Quantum ESPRESSO calculations with LDA give the volume per atom, electronic permittivity and effective hole mass of the 6 crystals that contain iodine listed here.

```
crystal  structure  volume per atom (Å³)  electronic relative permittivity  hole mass (mₑ)
NaICl2        R-3m                27.246                             4.092           1.300
Li4HI3       Pm-3m                22.089                             4.447           1.125
Li4I3Br      Pm-3m                23.157                             4.281           0.757
BaHI        P4/nmm                26.441                             5.007           0.651
LiICl2        R-3m                28.749                             3.407           1.174
LiI      rock salt                24.445                             4.491           0.714
```

A higher electronic permittivity tends to go with a smaller effective hole mass. NaICl2 and LiICl2 run against this trend. The electronic permittivity of NaICl2 is higher (4.092 against 3.407), but its effective hole mass is larger (1.300 mₑ against 1.174 mₑ). BaHI has the highest electronic permittivity (5.007), LiICl2 the lowest (3.407). As LDA usually underestimates volumes slightly, the densities are likely slightly too high.